**The effective electron mass, effective hole mass and minimum direct gap of crystals that contain carbon**

For 8 crystals that contain carbon, we calculated the effective electron mass, effective hole mass and minimum direct gap with r2SCAN, using GPAW. The results are collected in the table that follows. The atomic positions and cell shapes come from an earlier relaxation with PBEsol, a different method from the one used for the values themselves.

```json
[
  {"crystal": "TaGaC2", "structure": "P6_3mc", "electron mass (mₑ)": 0.6, "hole mass (mₑ)": 2.560, "minimum direct gap (eV)": 1.43},
  {"crystal": "CaCdC2O6", "structure": "R-3", "electron mass (mₑ)": 0.8, "hole mass (mₑ)": 2.012, "minimum direct gap (eV)": 5.08},
  {"crystal": "Na2Zn2SeC", "structure": "P4mm", "electron mass (mₑ)": 0.1, "hole mass (mₑ)": 0.801, "minimum direct gap (eV)": 1.01},
  {"crystal": "CaZnC2O6", "structure": "R-3", "electron mass (mₑ)": 1.0, "hole mass (mₑ)": 2.262, "minimum direct gap (eV)": 5.65},
  {"crystal": "CdCO3", "structure": "R-3c", "electron mass (mₑ)": 0.6, "hole mass (mₑ)": 1.632, "minimum direct gap (eV)": 4.35},
  {"crystal": "ZnGeSeC", "structure": "I2_12_12_1", "electron mass (mₑ)": 0.3, "hole mass (mₑ)": 0.201, "minimum direct gap (eV)": 1.11},
  {"crystal": "CuTeCN", "structure": "R3m", "electron mass (mₑ)": 0.6, "hole mass (mₑ)": 0.334, "minimum direct gap (eV)": 1.77},
  {"crystal": "CuSeCN", "structure": "R3m", "electron mass (mₑ)": 0.6, "hole mass (mₑ)": 0.508, "minimum direct gap (eV)": 2.44}
]
```

Of all the crystals in the table, CaZnC2O6 has the largest minimum direct gap, at 5.65 eV, and Na2Zn2SeC has the smallest, at 1.01 eV. As a rule of thumb, the effective electron mass follows the minimum direct gap here. A crystal whose minimum direct gap is larger mostly has an effective electron mass that is larger. On average, the minimum direct gap is 5.03 eV for the 3 crystals that contain oxygen and 1.55 eV for the remaining ones.

One limitation applies throughout: calculations like these do not establish that each crystal can be made, and some are purely hypothetical.